## Calculated density of states near the Fermi level and defect formation energy of nitrogen vacancies in crystals that contain nitrogen

The table that follows reports the density of states near the Fermi level and defect formation energy of 9 nitrogen vacancies in crystals that contain nitrogen, each calculated with PBE in CP2K.

```
crystal   crystal structure                                                                                            defect  DOS within 0.4 eV of the Fermi level (states/eV per atom)  defect formation energy (eV)
ZrNbN2                P-3m1                                                        N vacancy (next to 6 Zr), cell of 31 atoms                                                      0.343                         3.505
Hf4C3N                 R-3m                                                                       N vacancy, cell of 31 atoms                                                      0.176                         3.645
TaWCN                  Pmm2                                                                       N vacancy, cell of 31 atoms                                                      0.232                         4.155
Ta2N                  P-31m                                                         N vacancy (site 2 of 2), cell of 26 atoms                                                      0.440                         0.425
Zr4HfCN4                 Cm                                                         N vacancy (site 4 of 4), cell of 29 atoms                                                      0.312                         3.334
HfTi4N5                I4/m                                               N vacancy (next to 1 Hf and 5 Ti), cell of 29 atoms                                                      0.449                         2.886
WMoN2                  Cmce                                                N vacancy (next to 4 Mo and 2 W), cell of 31 atoms                                                      0.407                         1.710
ZrTiNbN3               I4mm  N vacancy (next to 1 Nb, 4 Ti and 1 Zr), −1% biaxial strain in the (001) plane, cell of 29 atoms                                                      0.386                         2.424
TaMoN2                P-3m1                                                         N vacancy (site 2 of 2), cell of 31 atoms                                                      0.438                         2.582
```

- The values of the density of states near the Fermi level span from 0.176 states/eV per atom, found for the N vacancy in Hf4C3N, to 0.449 states/eV per atom, found for the N vacancy in HfTi4N5.
- The defect formation energy and the density of states near the Fermi level largely run against each other, so a higher defect formation energy mostly comes with a lower density of states near the Fermi level.
- An exception is the N vacancy in HfTi4N5: its defect formation energy is higher than that of the N vacancy in WMoN2 (2.886 eV against 1.710 eV), yet its density of states near the Fermi level is higher (0.449 states/eV per atom against 0.407 states/eV per atom).
- For the 3 crystals that contain carbon, the mean density of states near the Fermi level comes to 0.240 states/eV per atom, against 0.410 states/eV per atom for all others.

All defects considered are neutral, with energies given for atoms exchanged with the pure elements.